# Computed density, mean nearest-neighbour distance and band gap for crystals that contain selenium

Values for density, mean nearest-neighbour distance and band gap of 11 crystals that contain selenium come from PBE calculations run in VASP. The mean atomic mass needs no calculation, just the formula.

| crystal | structure | density (g/cm³) | mean atomic mass (u) | mean nearest-neighbour distance (Å) | band gap (eV) |
|---|---|---|---|---|---|
| Ag2As2Se3S3 | Cm | 4.37 | 69.87 | 2.391 | 0.00 |
| Hf2NbSe6 | Immm | 7.56 | 102.63 | 2.735 | 0.00 |
| IrTeSe | Pmn2_1 | 9.90 | 132.93 | 2.582 | 0.00 |
| Mg2TeSe | P-4m2 | 3.48 | 63.80 | 2.669 | 1.94 |
| W2MoSe9 | Cmmm | 4.95 | 97.86 | 2.473 | 0.00 |
| Pb7Se3S4 | R3m | 7.60 | 129.68 | 3.037 | 0.45 |
| Hg8Te3Se2S3 | Pm | 7.38 | 140.10 | 2.684 | 0.00 |
| GeSeS | Imma | 4.64 | 61.22 | 2.497 | 0.00 |
| BeHg2SeS2 | P3m1 | 6.50 | 92.21 | 2.360 | 0.00 |
| ScInSe3 | R-3c | 4.98 | 79.34 | 2.600 | 0.52 |
| Hg2GeSe4 | I-4 | 6.62 | 112.81 | 2.503 | 0.41 |

- Where the mean atomic mass is higher, the density is mostly higher as well.
- Hg8Te3Se2S3 breaks the pattern relative to Pb7Se3S4, with a higher mean atomic mass (140.10 u vs 129.68 u) but a lower density (7.38 g/cm³ vs 7.60 g/cm³).
- More room per atom explains it: 31.53 Å³ for Hg8Te3Se2S3 against 28.33 Å³ for Pb7Se3S4. As density is mean atomic mass divided by volume per atom, this outweighs the heavier atoms of Hg8Te3Se2S3.

The band gaps here are from PBE, which typically gives values smaller than measured.